For 9 films with (010) faces, the table gives mean nearest-neighbour distance and minimum direct gap. Everything in it was computed with PBEsol in the unnamed plane-wave code.

```
crystal            crystal structure    film  mean nearest-neighbour distance (Å)  minimum direct gap (eV)
Ge4Sn2Te3Se3(010)                 Cm  18.8 Å                               2.7049                     0.42
Ge2SnTe2Se(010)                   Cm   4.2 Å                               2.6934                     0.62
GaIn4Sb3As2(010)                  Cm   8.9 Å                               2.6356                     0.84
Cd4PbS5(010)                    C2/m   7.8 Å                               2.5453                     1.12
Ga2HgSe2(010)                   C2/m   9.3 Å                               2.5373                     0.83
Ga5AsP4(010)                      Cm   3.9 Å                               2.2984                     1.91
HfO2(010)                       Pnma   9.9 Å                               2.0716                     3.83
SnO2(010)                       Pbca  14.5 Å                               2.0231                     1.57
Al2In2PN3(010)                    Cm   8.8 Å                               1.9790                     0.87
```

There is a general tendency for the minimum direct gap to be smaller where the mean nearest-neighbour distance is larger, with some exceptions. Ga5AsP4(010) and Al2In2PN3(010) go against it. The mean nearest-neighbour distance of Ga5AsP4(010) is larger than that of Al2In2PN3(010) (2.2984 Å and 1.9790 Å), but the minimum direct gap of Ga5AsP4(010) is larger: 1.91 eV compared with 0.87 eV. Of all the crystals listed, Ge4Sn2Te3Se3(010) has the largest mean nearest-neighbour distance and Al2In2PN3(010) the smallest mean nearest-neighbour distance: 2.7049 Å and 1.9790 Å, respectively.